For 11 crystals of space group P31m, the maximum atomic spin moment and formation energy were calculated at the PBE level in VASP. The results are tabulated below. No conclusion was drawn on whether all listed crystals could be made, since calculations of this kind did not address that, and some were hypothetical.

| crystal | max. spin moment of an atom (μB) | formation energy (eV/atom) |
|---|---|---|
| TiMn2Pd3 | 3.72 | −0.31 |
| Mn17Ag3Sn3Sb3 | 3.27 | 0.28 |
| Zr5Mn5Si6 | 2.94 | −0.49 |
| Nb5Mn5Si6 | 2.77 | −0.43 |
| V5Mn5Si6 | 2.23 | −0.45 |
| V17Au3Sn6 | 0.62 | 0.07 |
| Ni2Cu3PtIr3 | 0.61 | 0.04 |
| NiCu3Pt2Ir3 | 0.61 | 0.04 |
| Zn5CuO6 | 0.56 | −1.23 |
| Li17Ni3Sn6 | 0.00 | −0.32 |
| NiAg9Sn3 | 0.00 | 0.01 |

Mn17Ag3Sn3Sb3 came out with the highest formation energy, 0.28 eV/atom. At the other end, Zn5CuO6 gave −1.23 eV/atom. Across these crystals, the maximum atomic spin moment gave no useful indication of the formation energy. The 4 crystals that contain tin had a mean formation energy of 0.01 eV/atom, the others one of −0.40 eV/atom.